# Crystals of space group P3m1: calculated band gaps

Calculations with r2SCAN in VASP provide the band gaps of the 6 crystals of space group P3m1 compiled below. Geometries were taken from a prior relaxation with PBE. The column for mean atomic mass is derived from the formula and does not depend on the calculations.

```
crystal,mean atomic mass (u),band gap (eV)
Si3Sn,51,0.152
Si5Ge,36,0.768
AlGaBSb3,79,0.000
ZrTiGeO6,34,1.943
Al3In3PN5,44,0.000
TaNbC,95,0.000
```

In most cases, the mean atomic mass is lower where the band gap is larger. Comparing Si3Sn with Al3In3PN5 gives a counterexample. The band gap of Si3Sn (0.152 eV) exceeds that of Al3In3PN5 (0.000 eV), while the mean atomic mass of Si3Sn (51 u) is higher than that of Al3In3PN5 (44 u).

Not all of these crystals are necessarily accessible. Calculations of this kind do not decide the question, and some crystals exist only on paper.